### Computed shear modulus, lattice parameter a and bulk modulus for a set of crystals of space group P-43m

Listed below are the shear modulus, lattice parameter a and bulk modulus of 8 crystals of space group P-43m, as calculated using PBEsol+D3(BJ) and the VASP 6.6.1 code.

<table>
<tr><th>crystal</th><th>shear modulus (GPa)</th><th>a (Å)</th><th>bulk modulus (GPa)</th></tr>
<tr><td>Al4AsP3</td><td>44.11</td><td>5.4775</td><td>87.6</td></tr>
<tr><td>Al4As3P</td><td>41.07</td><td>5.5787</td><td>80.3</td></tr>
<tr><td>Ga4SbAs3</td><td>40.35</td><td>5.7176</td><td>70.1</td></tr>
<tr><td>Al4SbAs3</td><td>36.22</td><td>5.7503</td><td>71.0</td></tr>
<tr><td>In4SbAs3</td><td>23.30</td><td>6.1359</td><td>56.2</td></tr>
<tr><td>ZnCd3S4</td><td>19.85</td><td>5.6584</td><td>70.8</td></tr>
<tr><td>ZnCd3Se4</td><td>16.88</td><td>5.9133</td><td>59.9</td></tr>
<tr><td>ZnCd3Te4</td><td>15.74</td><td>6.3072</td><td>48.8</td></tr>
</table>

Crystals with a larger lattice parameter a tend to have a lower bulk modulus. Not all crystals follow this pattern. The lattice parameter a is larger for Al4SbAs3 (5.7503 Å) than for Ga4SbAs3 (5.7176 Å), whereas the bulk modulus of Al4SbAs3 (71.0 GPa) is higher than that of Ga4SbAs3 (70.1 GPa).